Calculations with PET-OMAD-S in UPET 0.3.1 supply the maximum zone-centre phonon frequency without LO shift, elastic constant C12, elastic constant C44 and mean nearest-neighbour distance of 12 crystals of space group P-6m2, which the following table sets side by side.

| crystal | max. phonon at Γ, no LO shift (cm⁻¹) | C12 (GPa) | C44 (GPa) | mean nearest-neighbour distance (Å) |
|---|---|---|---|---|
| Cu6RhIr | 264 | 194 | 40.7 | 2.5524 |
| CuRh3 | 253 | 153 | 84.5 | 2.6282 |
| ZrHfN2 | 636 | 149 | 140.3 | 2.2531 |
| KIn6Ag4 | 150 | 44 | 21.5 | 2.8960 |
| ScAl2Sb3 | 263 | 51 | 26.5 | 2.8412 |
| NiRu3 | 268 | 188 | 117.3 | 2.5688 |
| Mg2BrCl3 | 347 | 37 | 14.6 | 2.4411 |
| BaAlSi | 404 | 31 | 35.1 | 2.8328 |
| HfNbC2 | 683 | 122 | 14.6 | 2.2801 |
| TiNbAlC | 659 | 77 | 114.0 | 2.3037 |
| Li6ZnCu | 431 | 20 | 9.2 | 2.7115 |
| Al3Ni | 354 | 90 | 31.9 | 2.5417 |

Where the maximum zone-centre phonon frequency without LO shift is higher, the mean nearest-neighbour distance tends to be smaller. The trend does not hold for BaAlSi and Cu6RhIr. The maximum zone-centre phonon frequency without LO shift of BaAlSi (404 cm⁻¹) exceeds that of Cu6RhIr (264 cm⁻¹), while the mean nearest-neighbour distance of BaAlSi (2.8328 Å) is larger than the 2.5524 Å of Cu6RhIr.

Another exception involves Li6ZnCu and Mg2BrCl3. The maximum zone-centre phonon frequency without LO shift of Li6ZnCu is higher, at 431 cm⁻¹ compared with 347 cm⁻¹, but its mean nearest-neighbour distance is larger: 2.7115 Å versus 2.4411 Å. No crystal here has a mean nearest-neighbour distance above that of KIn6Ag4, 2.8960 Å, and none falls below that of ZrHfN2, 2.2531 Å.